**Computed transverse speed of sound and shear modulus for a set of crystals that contain bismuth**

Listed here are 14 crystals that contain bismuth together with their transverse speed of sound and shear modulus, as calculated in UPET at the PET-MAD-S 1.6 level. The mean atomic mass is not a calculated result but follows directly from the formula.

| crystal | structure | mean atomic mass (u) | transverse speed of sound (km/s) | shear modulus (GPa) |
|---|---|---|---|---|
| Pd2Bi2TeSe | P2_1 | 139.6 | 1.7 | 27 |
| Ca2Bi | I4/mmm | 96.4 | 2.3 | 25 |
| BiSbTe3 | Cc | 142.7 | 1.0 | 7 |
| AuPdSn6Bi2 | P2 | 143.4 | 1.3 | 15 |
| Ag9AuBi2 | Cmmm | 132.1 | 1.3 | 18 |
| Sn2Bi2Te5 | Cm | 143.7 | 1.4 | 14 |
| AlGaBi2 | P-4m2 | 128.7 | 1.9 | 23 |
| GaBiN2 | P4/mmm | 76.7 | 3.0 | 85 |
| VCdBiO6 | P-1 | 52.0 | 2.5 | 39 |
| Cs3Bi2AsF18 | P-3 | 51.4 | 1.2 | 7 |
| CuAuSnBi | P3m1 | 147.1 | 1.5 | 26 |
| NaBiSeS | R3m | 85.8 | 2.1 | 24 |
| BaSrBi | I4/mmm | 144.6 | 1.8 | 19 |
| Li2LuBiS4 | C2/m | 65.8 | 2.3 | 29 |

On the whole, the shear modulus tends to be higher where the transverse speed of sound is higher. AlGaBi2 and CuAuSnBi run against this trend. The transverse speed of sound of AlGaBi2 is higher (1.9 km/s versus 1.5 km/s), while its shear modulus is lower (23 GPa versus 26 GPa).